## Crystals that contain nitrogen: density and mean nearest-neighbour distance

For 14 crystals that contain nitrogen, the density and mean nearest-neighbour distance listed here were obtained from calculations with rev-vdW-DF2, carried out in CP2K 2026.2.

| crystal | density (g/cm³) | mean nearest-neighbour distance (Å) |
|---|---|---|
| ZrHf3N2 (Amm2) | 11.7 | 2.23 |
| HfN (wurtzite) | 11.0 | 2.11 |
| Na3N (ReO3 type) | 1.3 | 2.37 |
| Ti2CN (R-3m) | 5.2 | 2.13 |
| Al2B2AsN3 (P-6m2) | 2.5 | 1.90 |
| TaVN2 (P-6) | 10.4 | 2.01 |
| ScGaN2 (P4/mmm) | 5.5 | 2.20 |
| ZrHf2Ti3N6 (Cm) | 8.7 | 2.14 |
| BaRuN2 (R3m) | 6.3 | 2.05 |
| AlGa4InN6 (Cmmm) | 6.8 | 2.10 |
| CaCN2 (R-3m) | 2.3 | 1.55 |
| In4Sb3N (P-43m) | 5.7 | 2.50 |
| Al2Ga2PN3 (Pmm2) | 4.2 | 2.00 |
| ZrIN (R-3m) | 6.0 | 2.47 |

Comparison of the density with the mean nearest-neighbour distance reveals no consistent tendency in either direction.